Crystals that contain gallium: volume per atom, effective hole mass, band gap and density

Shown below are 6 crystals that contain gallium with their volume per atom, effective hole mass, band gap and density. All values were calculated with PBE+D3(BJ) using VASP.

| crystal | volume per atom (Å³) | hole mass (mₑ) | band gap (eV) | density (g/cm³) |
|---|---|---|---|---|
| AlGaS3 (R3c) | 17.50 | 0.62 | 1.66 | 3.7 |
| AlGaIn4Se3S3 (Cm) | 23.65 | 0.43 | 1.34 | 5.2 |
| Ga2InBN4 (Cm) | 10.95 | 0.42 | 1.06 | 6.1 |
| Ga4Te3S (P3m1) | 27.78 | 0.30 | 0.44 | 5.2 |
| AlGa3In4Se5S3 (Pm) | 25.84 | 0.24 | 0.75 | 4.8 |
| AlGaIn2TeSe3 (Cm) | 28.20 | 0.21 | 0.64 | 5.1 |

As a rule, the crystals with the larger effective hole mass are also those whose band gap is larger. One counterexample is Ga4Te3S, whose effective hole mass of 0.30 mₑ is larger than that of AlGa3In4Se5S3 (0.24 mₑ), although its band gap, 0.44 eV, is smaller than the 0.75 eV of AlGa3In4Se5S3. The band gap ranges from 0.44 eV for Ga4Te3S to 1.66 eV for AlGaS3.